The table lists the effective electron mass, lattice parameter a and density of 7 crystals of space group R-3m that contain tellurium, calculated with r2SCAN+rVV10 in VASP.

```
crystal      electron mass (mₑ)  a (Å)  density (g/cm³)
Pb4As2Te2S5                0.20  4.076            6.841
PbBi2Te4                   0.14  4.448            7.710
SnSb2Te4                   0.10  4.341            6.333
Bi2Te3                     0.12  4.397            7.574
LiYTe2                     0.39  4.328            5.112
Pb4Sb2Te2S5                0.13  4.186            6.856
As2Te2Se                   0.10  3.957            6.016
```

SnSb2Te4 and LiYTe2 have nearly the same lattice parameter a, 4.341 Å and 4.328 Å, but clearly different effective electron masses, 0.10 mₑ and 0.39 mₑ. Here the lattice parameter a says little about the effective electron mass.